# Results for crystals that contain lead: minimum direct gap, Poisson's ratio and longitudinal speed of sound

The table lists the minimum direct gap, Poisson's ratio and longitudinal speed of sound of 19 crystals that contain lead, which I calculated with PBEsol in Quantum ESPRESSO 7.5. The mean atomic mass requires no calculation beyond the formula itself.

```
crystal                    minimum direct gap (eV)  Poisson's ratio  mean atomic mass (u)  longitudinal speed of sound (km/s)
LaAlPbO4 (I4mm)                              2.352            0.329                  62.4                               5.409
NbRhPb (half-Heusler)                        1.008            0.346                 134.3                               4.577
ZnWPb2O6 (Fm-3m)                             2.751            0.359                  76.0                               4.693
PbClF (P4/nmm)                               3.352            0.336                  87.2                               3.425
PbCl2 (fluorite)                             3.864            0.366                  92.7                               3.298
MgPbSe2 (R-3m)                               0.822            0.279                  97.4                               3.879
PbSe (rock salt)                             0.167            0.263                 143.1                               3.361
SrTi2PbO6 (Fm-3m)                            1.945            0.260                  48.7                               6.996
Nb2PbO6 (P-31m)                              2.414            0.317                  54.3                               5.012
MoPbO4 (I4_1/a)                              2.691            0.342                  61.2                               3.991
TiSiPb2O6 (Fm-3m)                            1.812            0.273                  58.6                               6.329
Pb2ClF3 (R3m)                                3.915            0.358                  84.5                               3.052
MgPb3S4 (R-3m)                               0.513            0.284                  96.8                               3.949
PbTiO3 (cubic perovskite)                    1.605            0.280                  60.6                               6.226
PbZrO3 (cubic perovskite)                    2.367            0.291                  69.3                               5.872
SnPbTe2 (R-3m)                               0.191            0.235                 145.3                               3.381
CsPbBrCl2 (P4/mmm)                           1.526            0.323                  98.2                               2.891
PbSbAsO6 (P312)                              2.365            0.306                  55.5                               5.132
Al2PbTe4 (I422)                              0.877            0.286                 110.2                               3.017
```

In general, where the minimum direct gap is larger, the Poisson's ratio tends to be higher too. PbZrO3 and NbRhPb go against this. PbZrO3 has the larger minimum direct gap of the two (2.367 eV against 1.008 eV), but its Poisson's ratio of 0.291 is lower than the 0.346 of NbRhPb. The Poisson's ratio ranges from 0.235 for SnPbTe2 to 0.366 for PbCl2. Split by whether they contain chlorine, the crystals give mean Poisson's ratios of 0.346 (the 4 that do) and 0.297 (the rest).